Below are calculated band gaps for 15 crystals of space group Pmm2 that contain phosphorus. The values come from r2SCAN calculations run in GPAW. Geometries were taken from a prior relaxation with PBEsol. No calculation is involved in the mean atomic mass. It is fixed by the formula.

```
crystal,mean atomic mass (u),band gap (eV)
AlBiAsP,85.46,0.000
GaTlAsP,95.00,0.000
TaNbP2,83.95,0.000
In6As4PN,86.13,0.000
GaAuAsP,93.15,0.000
In4SbAsP2,89.74,0.178
Al4Bi2SbP,84.83,0.656
Ga3SbAsP,72.80,0.677
B4SbAsP2,37.73,0.776
Al4SbAsP2,45.82,0.825
Ga4SbAsP2,67.19,0.826
Ga2In2AsP3,67.12,1.059
ScAlAsP,44.46,1.157
AlInAsP,61.92,1.487
AlGa5As3P3,57.77,1.634
```

B4SbAsP2 0.776 eV, Al4SbAsP2 0.825 eV, Ga4SbAsP2 0.826 eV, In4SbAsP2 0.178 eV: with one element moving down its group, the band gap goes up at some steps and down at others. Across the table, the mean atomic mass largely falls as the band gap rises. AlInAsP has a larger band gap than B4SbAsP2, 1.487 eV against 0.776 eV, but a higher mean atomic mass, 61.92 u against 37.73 u. This runs against the trend. The 6 crystals that contain aluminium have a mean band gap of 0.960 eV. For the others, the mean is 0.391 eV.